### Crystals of space group P4mm: birefringence, mean nearest-neighbour distance, band gap and refractive index

For this table we took 9 crystals of space group P4mm and ran r2SCAN calculations in the unnamed plane-wave code to get their birefringence, mean nearest-neighbour distance, band gap and refractive index.

| crystal | birefringence, extraordinary less ordinary index | mean nearest-neighbour distance (Å) | band gap (eV) | long-wavelength refractive index |
|---|---|---|---|---|
| Ba2IClF2 | -0.037 | 2.905 | 5.021 | 1.747 |
| Sr2Li2SeSF2 | -0.097 | 2.478 | 3.890 | 1.910 |
| CsNbO3 | -0.252 | 2.113 | 2.062 | 1.978 |
| RbNbO3 | -0.305 | 2.083 | 2.098 | 1.972 |
| NaNbO3 | -0.203 | 2.028 | 2.182 | 2.188 |
| CaTi2PbO6 | -0.146 | 1.985 | 2.361 | 2.360 |
| PbTiO3 | -0.064 | 1.982 | 2.148 | 2.437 |
| CaTiO3 | -0.111 | 1.976 | 2.625 | 2.226 |
| LiNbO3 | -0.158 | 1.922 | 2.443 | 2.064 |

On the whole, birefringence and band gap moved together here. Where the birefringence was higher, the band gap was mostly larger. Take PbTiO3 and LiNbO3. PbTiO3 had a higher birefringence (-0.064 vs. -0.158) but a smaller band gap (2.148 eV vs. 2.443 eV), which went against the trend. The 4 crystals that contain niobium had a mean birefringence of -0.230, compared with -0.091 for the others. Ba2IClF2 stood out with the highest birefringence of the set, -0.037, and RbNbO3 with the lowest birefringence, -0.305.